Sheets that contain sulfur: ionisation energy and electron affinity

The table lists the ionisation energy and electron affinity of 13 sheets that contain sulfur, calculated with r2SCAN in VASP. The crystal structures were relaxed beforehand with rev-vdW-DF2, a different method from the one used for these values.

| crystal | form | ionisation energy (eV) | electron affinity (eV) |
|---|---|---|---|
| CrSBr | 2 layers | 6.393 | 5.49 |
| MnPtS4 | single layer | 6.334 | 5.38 |
| ZrSeS | 4 layers | 6.167 | 5.30 |
| Sc2Ge2S5 | 2 layers | 6.126 | 4.97 |
| CrPS4 | single layer | 6.113 | 4.82 |
| CdSnP2S6 | 2 layers | 5.769 | 3.87 |
| GeSnS3 | 2 layers | 5.706 | 3.93 |
| MoS2 | 3 layers | 5.568 | 4.33 |
| WS2 | 5 layers | 5.330 | 4.10 |
| GeS | 4 layers | 5.067 | 3.58 |
| GeSnS2 | single layer | 4.936 | 3.77 |
| Ge2SeS | 2 layers | 4.917 | 3.45 |
| SnS | 2 layers | 4.514 | 3.20 |

In most cases, a crystal with a larger electron affinity also has a higher ionisation energy. Compare MoS2 with CdSnP2S6. The electron affinity of MoS2 is larger (4.33 eV against 3.87 eV), while its ionisation energy is lower (5.568 eV against 5.769 eV).